Formation energy, mean nearest-neighbour distance and density of crystals that contain titanium

Calculations with r2SCAN, run in VASP 6.6.1, provide the formation energy, mean nearest-neighbour distance and density of the 15 crystals that contain titanium in the table below.

| crystal | formation energy (eV/atom) | mean nearest-neighbour distance (Å) | density (g/cm³) |
|---|---|---|---|
| Ti2VMoN2 (Imm2) | −1.0563 | 2.009 | 6.28 |
| HfTi4N5 (I4/m) | −1.9665 | 2.109 | 7.31 |
| TiTaSi4 (P2_1/m) | −0.3984 | 2.498 | 6.50 |
| ZrTiN2 (Cm) | −1.9267 | 2.147 | 6.34 |
| TiNb2Mo5 (Cm) | −0.0999 | 2.723 | 9.15 |
| Ti2V2PdSi3 (Pmmm) | −0.4827 | 2.555 | 5.88 |
| TiTaW6 (Pmmm) | −0.0652 | 2.747 | 17.13 |
| TiTa2MoC2 (P3m1) | −0.6057 | 2.158 | 11.06 |
| ZrTi3Si4 (Cmc2_1) | −0.8157 | 2.495 | 4.63 |
| Hf3TiN4 (Imm2) | −1.9216 | 2.215 | 11.99 |
| Ti4Ni3IrSi4 (Pm) | −0.9112 | 2.406 | 6.95 |
| TiTaGe4 (F222) | −0.2818 | 2.626 | 8.99 |
| TiNb2Cu6Pt (P4mm) | −0.0818 | 2.573 | 9.83 |
| LiTiO3 (P4mm) | −2.4409 | 1.920 | 2.96 |
| TiFe (CsCl type) | −0.2428 | 2.545 | 6.78 |

Crystals with a larger mean nearest-neighbour distance mostly have a higher formation energy as well. The tendency does not hold for ZrTiN2 and Ti2VMoN2. Although ZrTiN2 has a larger mean nearest-neighbour distance (2.147 Å against 2.009 Å), its formation energy is lower than that of Ti2VMoN2 (−1.9267 eV/atom against −1.0563 eV/atom). Compare ZrTiN2 and TiTa2MoC2: the mean nearest-neighbour distance is 2.147 Å and 2.158 Å, nearly equal, while the formation energy is −1.9267 eV/atom and −0.6057 eV/atom.